Point defects in crystals that contain germanium, calculated maximum shift of a host atom and outward shift of the neighbours

For 11 point defects in crystals that contain germanium, the maximum shift of a host atom and outward shift of the neighbours were calculated with r2SCAN in VASP 6.6.1. The values are given below.

| crystal | crystal structure | defect | max. shift of a host atom (Å) | mean outward shift of neighbours (Å) |
|---|---|---|---|---|
| Ge7Sn5 | C2 | Ge-on-Sn antisite (site 2 of 3), cell of 24 atoms | 0.202 | −0.1 |
| Si2Ge3Sn | P3m1 | Sn-on-Si antisite (site 1 of 2), cell of 24 atoms | 0.217 | 0.2 |
| Si7Ge2C3 | Cm | C vacancy (site 2 of 3), cell of 35 atoms | 0.454 | −0.1 |
| Si4Ge | Imma | Si vacancy (site 2 of 4), cell of 29 atoms | 0.184 | −0.1 |
| Si5Ge3 | Amm2 | Si vacancy (next to 4 Ge), cell of 31 atoms | 0.209 | −0.2 |
| Si14GeSn | P-4m2 | Sn-on-Si antisite (site 1 of 4), cell of 32 atoms | 0.171 | 0.2 |
| Si3Ge5Sn2 | Imm2 | Si vacancy (site 1 of 2), cell of 29 atoms | 0.458 | −0.2 |
| Si9Ge | Cm | Si vacancy (site 6 of 9), cell of 29 atoms | 2.096 | −0.6 |
| Si4Ge5Sn | Cm | Si-on-Ge antisite (site 3 of 5), cell of 30 atoms | 0.038 | 0.0 |
| Si6Ge5Sn | P3m1 | Si vacancy (site 4 of 6), cell of 35 atoms | 2.033 | −0.5 |
| SiGe2 | P3m1 | Si vacancy (site 2 of 2), cell of 23 atoms | 0.343 | −0.1 |

Where the maximum shift of a host atom is larger, the outward shift of the neighbours is mostly smaller. The Sn-on-Si antisite in Si2Ge3Sn and the Si vacancy in Si4Ge run against this. The Sn-on-Si antisite in Si2Ge3Sn has the larger maximum shift of a host atom (0.217 Å against 0.184 Å), but its outward shift of the neighbours, 0.2 Å, is larger than the −0.1 Å of the Si vacancy in Si4Ge. The tendency is also not followed by the C vacancy in Si7Ge2C3 when compared with the Si vacancy in Si5Ge3. Although a larger maximum shift of a host atom is recorded for the C vacancy in Si7Ge2C3 (0.454 Å, against 0.209 Å for the Si vacancy in Si5Ge3), its outward shift of the neighbours of −0.1 Å is larger than that of the Si vacancy in Si5Ge3, which is −0.2 Å. The largest maximum shift of a host atom in the table is found for the Si vacancy in Si9Ge (2.096 Å), the smallest for the Si-on-Ge antisite in Si4Ge5Sn (0.038 Å).